# Formation energy, volume per atom and minimum direct gap of crystals that contain tellurium

The following table contains formation energy, volume per atom and minimum direct gap for 8 crystals that contain tellurium. The values were calculated with the unnamed plane-wave code at the PBEsol level.

| crystal | formation energy (eV/atom) | volume per atom (Å³) | minimum direct gap (eV) |
|---|---|---|---|
| ZnBe2CdTe3Se (Cm) | -0.43 | 24.68 | 1.57 |
| Ge2PbTe2Se (P1) | -0.21 | 27.55 | 0.58 |
| Zn5PbTe5S (P3m1) | -0.36 | 28.58 | 0.49 |
| Y2BeAs2Te (P-6m2) | -0.80 | 28.66 | 1.43 |
| Cd5TeSe4 (I-4m2) | -0.52 | 29.27 | 0.37 |
| SnPb6Te7 (R-3m) | -0.36 | 33.09 | 0.51 |
| Ca2AlAgTe4 (I-42m) | -0.78 | 35.98 | 1.73 |
| MgPb5Te3Se3 (P3m1) | -0.35 | 38.09 | 1.08 |

The largest volume per atom in the table is found for MgPb5Te3Se3 (38.09 Å³), the smallest for ZnBe2CdTe3Se (24.68 Å³). The volume per atom and the formation energy do not appear to be related in any clear way here. The formation energy is -0.36 eV/atom for Zn5PbTe5S and -0.80 eV/atom for Y2BeAs2Te, a clear difference, even though the volume per atom is almost the same (28.58 Å³ and 28.66 Å³).